Table of minimum optical phonon frequency, mean nearest-neighbour distance and formation energy, crystals of space group C2/m that contain silicon

The table lists minimum optical phonon frequency, mean nearest-neighbour distance and formation energy for 8 crystals of space group C2/m that contain silicon. All values were calculated with PBEsol in the unnamed code.

```json
[
  {"crystal": "Al2Ga2SiO8", "min. optical phonon at Γ (cm⁻¹)": 156.5, "mean nearest-neighbour distance (Å)": 1.7783, "formation energy (eV/atom)": -2.528},
  {"crystal": "Pt4SiGe", "min. optical phonon at Γ (cm⁻¹)": 52.0, "mean nearest-neighbour distance (Å)": 2.4569, "formation energy (eV/atom)": -0.575},
  {"crystal": "Pt5Si3Ge2", "min. optical phonon at Γ (cm⁻¹)": -59.4, "mean nearest-neighbour distance (Å)": 2.4352, "formation energy (eV/atom)": -0.411},
  {"crystal": "Co3Ni2Si10", "min. optical phonon at Γ (cm⁻¹)": 73.1, "mean nearest-neighbour distance (Å)": 2.2852, "formation energy (eV/atom)": -0.565},
  {"crystal": "TaW2Si6", "min. optical phonon at Γ (cm⁻¹)": 128.9, "mean nearest-neighbour distance (Å)": 2.6212, "formation energy (eV/atom)": -0.472},
  {"crystal": "SiGePb", "min. optical phonon at Γ (cm⁻¹)": 32.6, "mean nearest-neighbour distance (Å)": 2.4968, "formation energy (eV/atom)": 0.254},
  {"crystal": "Ni5Si3Ge2", "min. optical phonon at Γ (cm⁻¹)": 57.9, "mean nearest-neighbour distance (Å)": 2.3350, "formation energy (eV/atom)": -0.322},
  {"crystal": "Sc2Si2O7", "min. optical phonon at Γ (cm⁻¹)": 136.4, "mean nearest-neighbour distance (Å)": 1.7127, "formation energy (eV/atom)": -3.247}
]
```

Where the formation energy is higher, the minimum optical phonon frequency is mostly lower. TaW2Si6 does not follow this. Its formation energy is higher than that of Pt4SiGe, -0.472 eV/atom against -0.575 eV/atom. Yet its minimum optical phonon frequency is higher: 128.9 cm⁻¹ against 52.0 cm⁻¹. 4 crystals contain germanium. Their mean minimum optical phonon frequency is 20.8 cm⁻¹. For the others it is 123.7 cm⁻¹. The minimum optical phonon frequency is highest for Al2Ga2SiO8 (156.5 cm⁻¹) and lowest for Pt5Si3Ge2 (-59.4 cm⁻¹).

Phonon frequencies follow. By convention, imaginary frequencies appear with a negative sign. A structure with an imaginary frequency is not stable in this form.